Overview of formation energy, shear modulus and volume per atom in crystals of three elements

This table collects calculated formation energy, shear modulus and volume per atom for 11 crystals of three elements. The calculations used PET-MAD-S 1.6 and were carried out in UPET.

```
crystal   structure  formation energy (eV/atom)  shear modulus (GPa)  volume per atom (Å³)
CuAg2Sn      P2_1/m                        0.07                   21                17.317
InCu2Ag      P4/mmm                        0.04                   31                15.345
CuIr2W       P4/mmm                       -0.14                  117                14.038
RuWSi4         C2/m                       -0.22                   91                13.207
Nb6AuIr        Pm-3                       -0.28                   38                17.437
Zr3HfRe8       P3m1                       -0.42                   30                17.379
AlCuPt2       I-4m2                       -0.61                   47                14.089
YPd3Ge         P4mm                       -0.79                   38                18.475
HfWN             Cm                       -0.86                  118                13.417
Zr4HfN5        R-3m                       -1.97                  131                12.066
Ca2PbF6       P-3m1                       -3.69                   33                14.809
```

Of the crystals in the table, Zr4HfN5 has the highest shear modulus, at 131 GPa, and CuAg2Sn has the lowest shear modulus, at 21 GPa. The shear modulus mostly decreases as the volume per atom increases, with some exceptions.

One exception is YPd3Ge compared with CuAg2Sn. Its volume per atom of 18.475 Å³ exceeds the 17.317 Å³ of CuAg2Sn, while its shear modulus of 38 GPa is higher than the 21 GPa of CuAg2Sn. Likewise, Nb6AuIr has a larger volume per atom than InCu2Ag (17.437 Å³ and 15.345 Å³), while its shear modulus of 38 GPa is higher than the 31 GPa found for InCu2Ag. For CuIr2W and AlCuPt2, the volume per atom hardly differs (14.038 Å³ against 14.089 Å³), whereas the shear modulus differs markedly (117 GPa against 47 GPa). Crystals that contain tungsten, 3 in total, average 109 GPa in shear modulus, compared with 46 GPa for the remaining ones.